**Calculated ionisation energy, energy above the bulk and electron affinity of sheets that contain oxygen**

Listed below are 17 sheets that contain oxygen with their ionisation energy, energy above the bulk and electron affinity. These are calculated values, obtained with rev-vdW-DF2 in Quantum ESPRESSO 7.5.

| crystal | form | ionisation energy (eV) | energy above the bulk (J/m²) | electron affinity (eV) |
|---|---|---|---|---|
| V2PbO6 | 2 layers | 7.736 | 0.744 | 5.75 |
| LiH2NO3 | single layer | 6.393 | 0.601 | 3.85 |
| CdMoTeO6 | 2 layers | 8.191 | 0.462 | 5.17 |
| CrWO6 | single layer | 8.707 | 0.423 | 8.50 |
| SnO | 5 layers | 4.422 | 0.419 | 4.06 |
| Sn2PbO3 | 2 layers | 4.670 | 0.419 | 3.18 |
| Mg2H2O3 | single layer | 3.977 | 0.397 | 1.49 |
| V2Sn3O8 | 3 layers | 5.775 | 0.346 | 3.70 |
| WO2 | 4 layers | 6.373 | 0.343 | 5.24 |
| SnPb2O3 | 2 layers | 4.214 | 0.339 | 2.84 |
| B2O3 | 3 layers | 7.358 | 0.304 | 2.52 |
| MoO3 | 2 layers | 8.661 | 0.302 | 6.91 |
| PbO | 5 layers | 4.361 | 0.300 | 2.85 |
| LiHO | 2 layers | 5.158 | 0.262 | 1.44 |
| MgSn2O3 | 2 layers | 4.379 | 0.258 | 3.73 |
| TiGeO3 | single layer | 5.931 | 0.204 | 3.98 |
| WBr2O2 | 2 layers | 6.891 | 0.116 | 6.26 |

The largest electron affinity belongs to CrWO6 (8.50 eV), and the smallest electron affinity to LiHO (1.44 eV). There is a general tendency for the ionisation energy to be higher where the electron affinity is larger. This does not hold for SnO and B2O3. The electron affinity of SnO is larger, at 4.06 eV against 2.52 eV, but its ionisation energy is lower, at 4.422 eV against 7.358 eV. Another exception is PbO, whose electron affinity of 2.85 eV is larger than that of LiHO (1.44 eV), while its ionisation energy (4.361 eV) is nonetheless lower than the value for LiHO (5.158 eV).